A table of effective hole mass, effective electron mass and minimum direct gap for crystals that contain cadmium

The following table collects effective hole mass, effective electron mass and minimum direct gap for 13 crystals that contain cadmium. These are calculated values, obtained with revPBE using GPAW 26.7.0. The crystal structures were relaxed beforehand with PBE, a different method from the one used for these values.

```
crystal	structure	hole mass (mₑ)	electron mass (mₑ)	minimum direct gap (eV)
Cd2SO4	P2/c	0.60	0.36	2.5
LaYCdO4	I4mm	1.22	0.70	2.1
Mg3Zn2CdS6	P3m1	0.66	0.21	2.0
MgZnCd2S4	I-4	0.44	0.19	1.9
CdBi2S4	I-42d	0.70	0.23	1.4
Mg3Zn2CdSe6	P3m1	0.48	0.14	1.3
CdPbSeS	P3m1	0.90	0.29	1.3
Zn2Cd2SeS3	P3m1	0.35	0.13	1.2
CdS	P6_3mc	0.34	0.13	1.2
Mg3Zn2CdTe6	P3m1	0.36	0.12	1.2
Cd3Sn3Se5S	P3m1	0.90	0.82	1.0
Zn3CdSe2S2	P3m1	0.36	0.12	0.8
CdCo4HgO8	F-43m	7.64	0.81	0.6
```

No clear connection between the minimum direct gap and the effective electron mass can be seen among the crystals listed. The minimum direct gap ranges from 0.6 eV for CdCo4HgO8 to 2.5 eV for Cd2SO4.